I ran SevenNet-0 calculations in SevenNet 0.13.0 for 6 point defects in crystals that contain indium, and the table collects their maximum shift of a host atom and outward shift of the neighbours.

| crystal | crystal structure | defect | max. shift of a host atom (Å) | mean outward shift of neighbours (Å) |
|---|---|---|---|---|
| In2AsP | P-4m2 | In vacancy, cell of 31 atoms | 0.5 | −0.369 |
| Al2GaIn3N6 | P3m1 | Al-on-In antisite (site 3 of 3), cell of 36 atoms | 0.3 | −0.217 |
| AlInO3 | R3c | Al-on-In antisite, cell of 40 atoms | 0.2 | −0.167 |
| Zr2Al3In3 | P-4m2 | In-on-Al antisite (next to 4 Al, 4 In and 4 Zr), cell of 32 atoms | 0.1 | 0.066 |
| Lu3InN4 | C2/m | In vacancy, cell of 31 atoms | 0.2 | 0.146 |
| ScGa2InO6 | R3 | In vacancy, cell of 39 atoms | 0.2 | 0.148 |

Where the maximum shift of a host atom is larger, the outward shift of the neighbours is usually smaller. One case against the trend: for the In vacancy in ScGa2InO6 the maximum shift of a host atom is 0.2 Å and the outward shift of the neighbours is 0.148 Å, for the In-on-Al antisite in Zr2Al3In3 the maximum shift of a host atom is 0.1 Å and the outward shift of the neighbours is 0.066 Å. The larger maximum shift of a host atom here comes with the larger outward shift of the neighbours. Outward shift of the neighbours ranges from −0.369 Å for the In vacancy in In2AsP up to 0.148 Å for the In vacancy in ScGa2InO6.